# Calculated mean nearest-neighbour distance and bulk modulus of crystals of space group P4/mmm

This table contains 11 crystals of space group P4/mmm. Their mean nearest-neighbour distance and bulk modulus were computed with r2SCAN in the unnamed plane-wave code. The mean atomic mass is not a result of the calculations but follows from the chemical formula.

| crystal | mean nearest-neighbour distance (Å) | bulk modulus (GPa) | mean atomic mass (u) |
|---|---|---|---|
| Ba2TiRuO6 | 2.145 | 184 | 52.0 |
| CaHf2PbO6 | 2.221 | 177 | 70.0 |
| SrCaF4 | 2.406 | 81 | 33.9 |
| AlCu | 2.573 | 129 | 45.3 |
| WMoSi2Ge2 | 2.623 | 203 | 80.2 |
| AgMo3 | 2.715 | 184 | 98.9 |
| Lu2SeS | 2.744 | 101 | 115.2 |
| Mg2AgAu | 2.843 | 82 | 88.4 |
| NaHg2SI | 2.871 | 26 | 116.6 |
| Ge2SnPbSe4 | 2.947 | 55 | 98.4 |
| LaMg7 | 3.149 | 38 | 38.6 |

Crystals with a higher bulk modulus tend to have a smaller mean nearest-neighbour distance. One departure is seen for WMoSi2Ge2, whose bulk modulus of 203 GPa is higher than the 177 GPa of CaHf2PbO6, while its mean nearest-neighbour distance of 2.623 Å is larger than the 2.221 Å of CaHf2PbO6. A further exception is formed by AgMo3 and SrCaF4: AgMo3 has the higher bulk modulus of the two (184 GPa against 81 GPa), yet its mean nearest-neighbour distance is larger than that of SrCaF4 (2.715 Å against 2.406 Å).